Below are calculated Drude plasma energy and mean nearest-neighbour distance for 6 crystals that contain strontium. Method: PBEsol, program: unnamed code.

| crystal | Drude plasma energy (eV) | mean nearest-neighbour distance (Å) |
|---|---|---|
| SrZn5 (P6/mmm) | 5.994 | 2.6982 |
| SrIr2 (cubic Laves) | 3.382 | 2.8563 |
| SrSn2Sb2 (P-3m1) | 3.149 | 3.0565 |
| SrAl2Ga2 (P-3m1) | 4.883 | 2.7162 |
| SrPdGe3 (I4mm) | 5.175 | 2.6502 |
| SrGe2 (P6/mmm) | 5.234 | 2.8276 |

The mean nearest-neighbour distance runs from 2.6502 Å for SrPdGe3 up to 3.0565 Å for SrSn2Sb2. On the whole, Drude plasma energy goes down as mean nearest-neighbour distance goes up: where the mean nearest-neighbour distance is larger, the Drude plasma energy tends to be lower. SrZn5 and SrPdGe3 go against this. SrZn5 has the larger mean nearest-neighbour distance of the two (2.6982 Å against 2.6502 Å), yet its Drude plasma energy is higher: 5.994 eV against 5.175 eV.